**Density of states near the Fermi level and Fermi velocity of crystals that contain aluminium**

Below are calculated density of states near the Fermi level and Fermi velocity for 9 crystals that contain aluminium. Method: AM05, program: SIESTA 5.4.2. No calculation is behind the mean atomic mass. It is read off the formula.

| crystal | structure | mean atomic mass (u) | DOS within 0.2 eV of the Fermi level (states/eV per atom) | mean Fermi velocity (×10⁵ m/s) |
|---|---|---|---|---|
| Al2Mo | antifluorite | 49.97 | 1.27 | 3.342 |
| Al2TeS | P4/mmm | 53.41 | 0.35 | 8.563 |
| Al2NiRh | Heusler | 53.89 | 0.60 | 4.901 |
| Ti2AlMo | Heusler | 54.67 | 0.70 | 3.208 |
| AlBSb2 | Cm | 70.33 | 0.32 | 8.153 |
| TaAlCo2 | P4/mmm | 81.45 | 0.73 | 3.693 |
| Al2Pt | antifluorite | 83.01 | 0.39 | 9.995 |
| AlCd2 | I4/mmm | 83.93 | 0.35 | 12.475 |
| AlRu2W | Heusler | 103.24 | 1.13 | 2.442 |

On the whole, Fermi velocity goes down as density of states near the Fermi level goes up: where the density of states near the Fermi level is higher, the Fermi velocity tends to be lower. Compare Al2Pt and AlBSb2: Al2Pt has a density of states near the Fermi level of 0.39 states/eV per atom and AlBSb2 one of 0.32 states/eV per atom, so Al2Pt has the higher density of states near the Fermi level. Its Fermi velocity is higher, though: 9.995 ×10⁵ m/s for Al2Pt, 8.153 ×10⁵ m/s for AlBSb2.